# Density of states near the Fermi level, degree of spin polarisation near the Fermi level and net spin moment per atom of crystals of three elements

This entry covers 12 crystals of three elements. Their density of states near the Fermi level, degree of spin polarisation near the Fermi level and net spin moment per atom were calculated with vdW-DF, using SIESTA 5.4.2. All calculations start from structures that had been relaxed with PBEsol. Unlike the other columns, the mean atomic mass follows directly from the formula.

| crystal | DOS within 0.2 eV of the Fermi level (states/eV per atom) | mean atomic mass (u) | degree of spin polarisation (%) | net moment per atom (μB) |
|---|---|---|---|---|
| Fe2PdPt (Pmmm) | 0.63 | 103 | 51 | 1.62 |
| Co2NiIr (P2_1/m) | 1.27 | 92 | 22 | 0.97 |
| CoNi2Pd2 (R3m) | 1.32 | 78 | 74 | 0.73 |
| InCoNi (P3m1) | 0.98 | 77 | 46 | 0.36 |
| FeNi3Pd2 (P4mm) | 1.33 | 74 | 73 | 0.88 |
| CoNiGe (P3m1) | 0.78 | 63 | 12 | 0.06 |
| CoNi2Cu2 (R3m) | 0.94 | 61 | 53 | 0.44 |
| Mn2FeNi3 (P4mm) | 1.35 | 57 | 23 | 0.92 |
| Fe6CoNi (Amm2) | 0.94 | 57 | 39 | 2.16 |
| TaVO4 (Cmmm) | 0.50 | 49 | 91 | 0.33 |
| VSO (Pmn2_1) | 0.46 | 33 | 44 | 0.27 |
| TiVO4 (Cmmm) | 0.47 | 27 | 100 | 0.17 |

Of all entries, TiVO4 shows the highest degree of spin polarisation near the Fermi level (100 %). The lowest degree of spin polarisation near the Fermi level belongs to CoNiGe (12 %). No clear link between mean atomic mass and degree of spin polarisation near the Fermi level appears here. The 3 crystals that contain vanadium have a mean degree of spin polarisation near the Fermi level of 78 %. The others have a mean of 44 %.